Crystals that contain zinc and their formation energy and effective hole mass

The formation energy and effective hole mass were calculated for 7 crystals that contain zinc. The method is r2SCAN-L. The program is VASP.

```
crystal,structure,formation energy (eV/atom),hole mass (mₑ)
Zn3TeS2,P3m1,-0.743,0.30
ZnBeS2,I-42d,-1.057,0.68
MgZnGe2As4,I-4,-0.260,0.12
Zn4CdSe3S2,I-4m2,-0.816,0.33
CaZnO2,P-4m2,-2.219,3.47
Sc2ZnO4,R3m,-3.027,1.11
Zn2AlAgS4,I-42m,-0.913,0.72
```

Crystals with a larger effective hole mass mostly have a lower formation energy. Compare CaZnO2 and Sc2ZnO4. CaZnO2 has a larger effective hole mass, 3.47 mₑ against 1.11 mₑ. Yet its formation energy is higher, -2.219 eV/atom against -3.027 eV/atom. Mean effective hole mass of the 4 crystals that contain sulfur: 0.51 mₑ. Mean effective hole mass of the others: 1.57 mₑ.